## Crystals with the rutile structure that contain oxygen: lattice parameter c, volume per atom and maximum zone-centre phonon frequency without LO shift

This table shows the lattice parameter c, volume per atom and maximum zone-centre phonon frequency without LO shift of 14 crystals with the rutile structure that contain oxygen. None of the values is measured: all were calculated in VASP 6.6.1 with r2SCAN.

| crystal | c (Å) | volume per atom (Å³) | max. phonon at Γ, no LO shift (cm⁻¹) |
|---|---|---|---|
| GeO2 | 2.878 | 9.346 | 852.6 |
| HfO2 | 3.206 | 12.398 | 813.4 |
| TiO2 | 2.961 | 10.450 | 810.7 |
| ZrO2 | 3.260 | 12.884 | 779.0 |
| SnO2 | 3.208 | 12.145 | 764.6 |
| IrO2 | 3.178 | 10.759 | 753.0 |
| WO2 | 2.684 | 11.094 | 722.1 |
| RuO2 | 3.112 | 10.427 | 710.6 |
| VO2 | 2.836 | 9.763 | 642.8 |
| PbO2 | 3.413 | 14.184 | 638.0 |
| MoO2 | 3.195 | 11.457 | 604.8 |
| TeO2 | 3.402 | 14.415 | 533.9 |
| K2O | 4.214 | 25.723 | 277.1 |
| Rb2O | 4.401 | 30.339 | 255.7 |

There is a tendency in the table for the volume per atom to be larger where the lattice parameter c is larger. The tendency is not without exceptions. Compare RuO2 with WO2: the lattice parameter c of RuO2, 3.112 Å, is larger than the 2.684 Å of WO2, and yet the volume per atom of RuO2, 10.427 Å³, is smaller than that of WO2, 11.094 Å³. The volume per atom ranges from 9.346 Å³ for GeO2 to 30.339 Å³ for Rb2O.